Results for point defects in crystals that contain indium: distance to the site's neighbours and change in volume per atom

For each of 8 point defects in crystals that contain indium, the table gives the distance to the site's neighbours and change in volume per atom as calculated with rVV10 in the unnamed code.

| crystal | crystal structure | defect | mean distance to neighbours (Å) | change in volume (%) |
|---|---|---|---|---|
| InSbTe2S | R3m | Br-doped, cell of 35 atoms | 3.16 | 2.222 |
| Zn3In2Te6 | P3m1 | Hg-doped, cell of 33 atoms | 2.88 | −0.273 |
| InSe | R3m | Lu-doped, cell of 28 atoms | 2.79 | 0.932 |
| InSiTe3 | P-31m | Bi-doped, cell of 30 atoms | 2.71 | −0.470 |
| InBi3Se6 | Cm | Ti-doped, cell of 30 atoms | 2.70 | −2.000 |
| AlGa5In2Se8 | P3m1 | Hg-doped, cell of 64 atoms | 2.68 | 0.030 |
| In3Te4 | R-3m | P-doped, cell of 28 atoms | 2.61 | −1.844 |
| InGe2SbTe5 | P3m1 | B-doped, cell of 36 atoms | 2.23 | −0.490 |

Crystals with a larger distance to the site's neighbours mostly have a larger change in volume per atom as well. An exception to this is Bi-doped InSiTe3. Its distance to the site's neighbours (2.71 Å) is larger than that of Hg-doped AlGa5In2Se8 (2.68 Å), yet its change in volume per atom (−0.470 %) is smaller than the 0.030 % of Hg-doped AlGa5In2Se8. For Ti-doped InBi3Se6 the change in volume per atom is −2.000 % and for Hg-doped AlGa5In2Se8 it is 0.030 %, a clear difference, even though their distance to the site's neighbours values, 2.70 Å and 2.68 Å, are nearly the same. At the top of the change in volume per atom range is Br-doped InSbTe2S with 2.222 %, and at the bottom is Ti-doped InBi3Se6 with −2.000 %.